The table lists the ionisation energy, electron affinity and minimum direct gap of 11 films that contain sulfur, calculated with r2SCAN in GPAW 26.7.0. The crystal structures had been relaxed beforehand with PBE.

<table>
<tr><th>crystal</th><th>crystal structure</th><th>film</th><th>ionisation energy (eV)</th><th>electron affinity (eV)</th><th>minimum direct gap (eV)</th></tr>
<tr><td>BeS(110)</td><td>zinc blende</td><td>12.1 Å</td><td>6.79</td><td>3.6</td><td>3.829</td></tr>
<tr><td>GaInS3(010)</td><td>Cm</td><td>7.7 Å</td><td>6.61</td><td>4.3</td><td>2.313</td></tr>
<tr><td>Zn2SeS(11-20)</td><td>P3m1</td><td>7.9 Å</td><td>6.32</td><td>3.5</td><td>2.842</td></tr>
<tr><td>HfTiS4(010)</td><td>Pc</td><td>18.6 Å</td><td>6.25</td><td>5.4</td><td>1.004</td></tr>
<tr><td>Mg3TeSeS(11-20)</td><td>P3m1</td><td>6.4 Å</td><td>5.85</td><td>3.0</td><td>2.909</td></tr>
<tr><td>PdPtS2(100)</td><td>–</td><td>9 Å, S at the surface</td><td>5.61</td><td>5.2</td><td>0.566</td></tr>
<tr><td>ScCuS2(11-20)</td><td>P3m1</td><td>5.6 Å</td><td>5.10</td><td>3.9</td><td>1.319</td></tr>
<tr><td>Cu2SnS3(010)</td><td>Cc</td><td>5.8 Å</td><td>5.07</td><td>4.8</td><td>0.417</td></tr>
<tr><td>Pb2SeS(11-20)</td><td>R-3m</td><td>8.6 Å</td><td>4.94</td><td>3.4</td><td>1.598</td></tr>
<tr><td>Pb6SeS5(100)</td><td>C2/m</td><td>12.8 Å</td><td>4.70</td><td>3.3</td><td>1.391</td></tr>
<tr><td>Rb2S(111)</td><td>–</td><td>9 Å, Rb at the surface</td><td>2.98</td><td>0.8</td><td>2.330</td></tr>
</table>

The data show a tendency for the electron affinity to be smaller in crystals whose minimum direct gap is larger. Comparing BeS(110) with Pb6SeS5(100) gives a counterexample. The minimum direct gap of BeS(110) (3.829 eV) exceeds that of Pb6SeS5(100) (1.391 eV), while the electron affinity of BeS(110) (3.6 eV) is larger than that of Pb6SeS5(100) (3.3 eV). GaInS3(010) and Rb2S(111) have nearly the same minimum direct gap (2.313 eV and 2.330 eV), but their electron affinity differs clearly: 4.3 eV against 0.8 eV.